We computed the volume per atom, bulk modulus and elastic constant C33 of 15 crystals that contain vanadium with PET-OMat-S in UPET. The values are listed below.

```
crystal	volume per atom (Å³)	bulk modulus (GPa)	C33 (GPa)
Ba3Sr3V2N6 (P-6)	22.977	29.4	95
VCrTe3 (R-3)	24.658	48.2	75
VGeSnC (P-4m2)	18.580	75.8	115
V2SiN (P4/mmm)	11.848	183.8	366
BiVO4 (P-4m2)	11.354	197.9	430
V2W (I4/mmm)	14.298	206.3	303
HfVO4 (I4_1md)	11.525	209.9	366
VWSi (I4mm)	14.070	215.9	385
NbVC2 (P-6)	11.115	234.1	534
Hf2VN3 (I4/mmm)	10.967	246.4	475
Ti4VC5 (R-3m)	9.937	254.0	461
TiNbVN3 (P3m1)	9.864	272.7	385
Nb3V2N5 (R-3m)	10.152	275.6	355
VMoB4 (P-6m2)	8.802	278.9	598
TaVC2 (R-3m)	10.188	284.6	484
```

Looking down the table, one sees that the volume per atom mostly runs opposite to the elastic constant C33: crystals with a higher elastic constant C33 usually have a smaller volume per atom. The trend does not hold for NbVC2 and TiNbVN3. Although NbVC2 has the higher elastic constant C33 of the two (534 GPa against 385 GPa), its volume per atom is larger than that of TiNbVN3 (11.115 Å³ against 9.864 Å³). The highest elastic constant C33 in the table belongs to VMoB4, with 598 GPa, and the lowest elastic constant C33 to VCrTe3, with 75 GPa.